## Calculated elastic constant C12 and lattice parameter a of crystals of space group Fm-3m that contain fluorine

Using SIESTA 5.4.2 with PBEsol, elastic constant C12 and lattice parameter a were computed for 6 crystals of space group Fm-3m that contain fluorine, and these values make up the table below.

| crystal | C12 (GPa) | a (Å) |
|---|---|---|
| Rb2PbClF6 | 22.4 | 9.48 |
| Na6Se2ClO8F | 26.3 | 10.42 |
| Cs2SnF6 | 15.3 | 8.99 |
| K2PdF6 | 13.5 | 8.19 |
| Cs2YAgF6 | 36.3 | 9.16 |
| Tl2SnF6 | 22.4 | 8.59 |

Of all entries, Na6Se2ClO8F shows the largest lattice parameter a (10.42 Å), while K2PdF6 shows the smallest (8.19 Å). If the rows are compared pairwise, the one with the larger lattice parameter a usually also has the higher elastic constant C12. Against the tendency, Rb2PbClF6 combines a larger lattice parameter a than Cs2YAgF6 (9.48 Å against 9.16 Å) with an elastic constant C12 that is lower (22.4 GPa against 36.3 GPa).